The data set covers 9 oxygen vacancies. Their outward shift of the neighbours and gap between filled and empty levels are computed values, from PBE calculations run in the unnamed code.

| crystal | crystal structure | defect | mean outward shift of neighbours (Å) | gap between filled and empty levels (eV) |
|---|---|---|---|---|
| V2ZnO6 | C2 | O vacancy (site 2 of 3), cell of 35 atoms | 0.375 | 0.000 |
| Zr2HfTiO8 | Pm | O vacancy (site 5 of 8), cell of 23 atoms | -0.021 | 0.697 |
| MnO | R-3m | O vacancy, cell of 27 atoms | -0.100 | 0.586 |
| TiO2 | Fd-3m | O vacancy, cell of 23 atoms | -0.103 | 0.602 |
| ZrHfTi2O8 | I-4 | O vacancy (site 2 of 2), cell of 23 atoms | -0.123 | 0.540 |
| ZnCr2O4 | I4_1/amd | O vacancy, cell of 27 atoms | -0.124 | 0.827 |
| TaInO4 | P2/c | O vacancy (next to 1 In and 2 Ta), cell of 23 atoms | -0.141 | 2.151 |
| SiO2 | C222_1 | O vacancy (site 2 of 3), cell of 35 atoms | -0.449 | 5.335 |
| LiHO | – | O vacancy, sheet, cell of 23 atoms | -1.054 | 3.337 |

- Of the crystals listed, the O vacancy in V2ZnO6 has the smallest gap between filled and empty levels (0.000 eV) and the O vacancy in SiO2 the largest (5.335 eV).
- Crystals with a larger gap between filled and empty levels generally have a smaller outward shift of the neighbours, although the pattern is not without exceptions.
- The trend does not hold for the O vacancy in Zr2HfTiO8 and the O vacancy in ZrHfTi2O8. Although the O vacancy in Zr2HfTiO8 has the larger gap between filled and empty levels of the two (0.697 eV versus 0.540 eV), its outward shift of the neighbours of -0.021 Å is larger than that of the O vacancy in ZrHfTi2O8 (-0.123 Å).